Here we list volume per atom and effective hole mass for 16 crystals of space group Cm. The calculations used PBE+D3(BJ) and were run in the unnamed code.

```
crystal       volume per atom (Å³)  hole mass (mₑ)
Be2IBr3                     28.583            2.52
NbSeSBr2                    24.474            1.66
Ga8Se7S                     24.071            0.24
Ga6Se5S                     23.956            0.25
Hf2Sn2Se3S5                 23.517            0.60
ZrHfSn4Se4S8                23.204            0.36
Ga2SeS                      22.978            0.31
ZrHf3Se3S5                  22.780            0.26
ZrHf2Se2S4                  22.629            0.28
Zr2SeS3                     22.518            0.54
WMo2Te3Se3                  21.841            1.22
W2MoSe2S4                   18.277            0.73
WMo3Se3S5                   18.216            0.78
W2Mo2SeS7                   17.681            0.70
W3MoS6O2                    16.323            0.70
W3MoS2O6                    13.335            0.64
```

Knowing the volume per atom of a crystal here does not help predict its effective hole mass.